## Mean nearest-neighbour distance and band gap of crystals of space group C2/m that contain oxygen

Below you will find 21 crystals of space group C2/m that contain oxygen, each with its mean nearest-neighbour distance and band gap as calculated in VASP 6.6.1 with PBE.

```json
[
  {"crystal": "Li2Al3AgO6", "mean nearest-neighbour distance (Å)": 2.002, "band gap (eV)": 2.4},
  {"crystal": "Al2Ga2GeO8", "mean nearest-neighbour distance (Å)": 1.825, "band gap (eV)": 2.8},
  {"crystal": "HfNbV2O8", "mean nearest-neighbour distance (Å)": 1.990, "band gap (eV)": 0.0},
  {"crystal": "Ba2TaBiO6", "mean nearest-neighbour distance (Å)": 2.193, "band gap (eV)": 2.5},
  {"crystal": "Li2Mn3SbO8", "mean nearest-neighbour distance (Å)": 1.938, "band gap (eV)": 0.0},
  {"crystal": "LuInO3", "mean nearest-neighbour distance (Å)": 2.132, "band gap (eV)": 2.5},
  {"crystal": "Ba2RuPbO6", "mean nearest-neighbour distance (Å)": 2.220, "band gap (eV)": 0.0},
  {"crystal": "Sr4CuAgO8", "mean nearest-neighbour distance (Å)": 2.121, "band gap (eV)": 0.0},
  {"crystal": "Y4AsClO4", "mean nearest-neighbour distance (Å)": 2.376, "band gap (eV)": 0.4},
  {"crystal": "Ag2CO3", "mean nearest-neighbour distance (Å)": 1.699, "band gap (eV)": 0.4},
  {"crystal": "FeRuSb2O6", "mean nearest-neighbour distance (Å)": 2.005, "band gap (eV)": 0.0},
  {"crystal": "Li5NbO5", "mean nearest-neighbour distance (Å)": 1.972, "band gap (eV)": 3.1},
  {"crystal": "ZnCd5O6", "mean nearest-neighbour distance (Å)": 2.301, "band gap (eV)": 0.0},
  {"crystal": "La4PClO4", "mean nearest-neighbour distance (Å)": 2.523, "band gap (eV)": 1.0},
  {"crystal": "LiNbO3", "mean nearest-neighbour distance (Å)": 1.973, "band gap (eV)": 3.6},
  {"crystal": "BaSrCuO3", "mean nearest-neighbour distance (Å)": 2.199, "band gap (eV)": 0.0},
  {"crystal": "Hf2TiNbO8", "mean nearest-neighbour distance (Å)": 2.032, "band gap (eV)": 0.0},
  {"crystal": "NbO2", "mean nearest-neighbour distance (Å)": 1.937, "band gap (eV)": 0.0},
  {"crystal": "La4Y2O9", "mean nearest-neighbour distance (Å)": 2.328, "band gap (eV)": 3.9},
  {"crystal": "Ba2NdNbO6", "mean nearest-neighbour distance (Å)": 2.195, "band gap (eV)": 0.7},
  {"crystal": "ZrTi3O8", "mean nearest-neighbour distance (Å)": 1.977, "band gap (eV)": 1.9}
]
```

The mean nearest-neighbour distance is largest for La4PClO4 (2.523 Å) and smallest for Ag2CO3 (1.699 Å). If you sort the crystals by mean nearest-neighbour distance, the band gap jumps around without any clear trend. With a mean nearest-neighbour distance of 1.973 Å, LiNbO3 is very close to ZrTi3O8 at 1.977 Å. Even so, the band gap of LiNbO3 is 3.6 eV, clearly apart from the 1.9 eV of ZrTi3O8.